### Table of minimum optical phonon frequency and formation energy for crystals of space group I-4

The 10 crystals of space group I-4 in the table are listed with their minimum optical phonon frequency and formation energy. These were obtained from calculations with SevenNet-0 in SevenNet 0.13.0.

| crystal | min. optical phonon at Γ (cm⁻¹) | formation energy (eV/atom) |
|---|---|---|
| HfSi2GeO8 | −94 | −2.483 |
| CuAgHgSnTe4 | 32 | −0.188 |
| Mg2SiSnSb4 | 43 | −0.100 |
| AlIn4Sb5 | 48 | −0.128 |
| ZrHfGeSnO8 | 50 | −2.550 |
| Zr2HfSiO8 | 62 | −3.246 |
| AlIn4As5 | 62 | −0.285 |
| Li2ZnSnS4 | 94 | −0.906 |
| Si9Ge | 147 | −0.004 |
| LiGeBO4 | 217 | −2.136 |

The minimum optical phonon frequency ranges from −94 cm⁻¹ for HfSi2GeO8 to 217 cm⁻¹ for LiGeBO4. In this table, the formation energy and the minimum optical phonon frequency show no clear relation. Of the crystals in the table, 3 contain hafnium. Their mean minimum optical phonon frequency is 6 cm⁻¹, against 92 cm⁻¹ for the remaining ones. A negative entry in the phonon table denotes an imaginary frequency. Its presence shows that the structure is not stable in this form. Calculations of this kind do not show whether all of these crystals can be made. Some of them exist only on paper.